## Films that contain barium: electron affinity and minimum direct gap

The electron affinity and minimum direct gap in the following table were computed in GPAW with HSE06@PBE, for 10 films that contain barium. I should mention that the geometries were relaxed with PBE before these calculations were done.

| crystal | crystal structure | film | electron affinity (eV) | minimum direct gap (eV) |
|---|---|---|---|---|
| Ba2PbO4(001) | I4/mmm | 20.1 Å | 2.819 | 2.541 |
| Ba2AgSb(110) | Heusler | 14.8 Å | 2.487 | 0.769 |
| BaSe(110) | rock salt | 18.9 Å | 2.026 | 2.525 |
| BaI2(001) | Pnma | 16.3 Å | 2.002 | 4.637 |
| BaSr2MgO4(11-20) | – | 8 Å, Mg at the surface | 1.933 | 3.076 |
| BaS(001) | rock salt | 19.3 Å | 1.917 | 2.992 |
| BaCl2(010) | Pnma | 7.1 Å | 1.853 | 6.564 |
| BaPbSeS(11-20) | R3m | 4.5 Å | 1.736 | 3.068 |
| BaHgO2(11-20) | R-3m | 8.4 Å | 1.732 | 3.956 |
| BaCO3(11-20) | R3m | 8.1 Å | 1.000 | 5.551 |

There is a general tendency for the electron affinity to fall as the minimum direct gap rises, though not in every case. BaI2(001) and BaPbSeS(11-20) go against this. The minimum direct gap of BaI2(001) is larger (4.637 eV against 3.068 eV), but its electron affinity is larger than that of BaPbSeS(11-20) (2.002 eV against 1.736 eV). The smallest electron affinity belongs to BaCO3(11-20), at 1.000 eV. The largest belongs to Ba2PbO4(001), at 2.819 eV.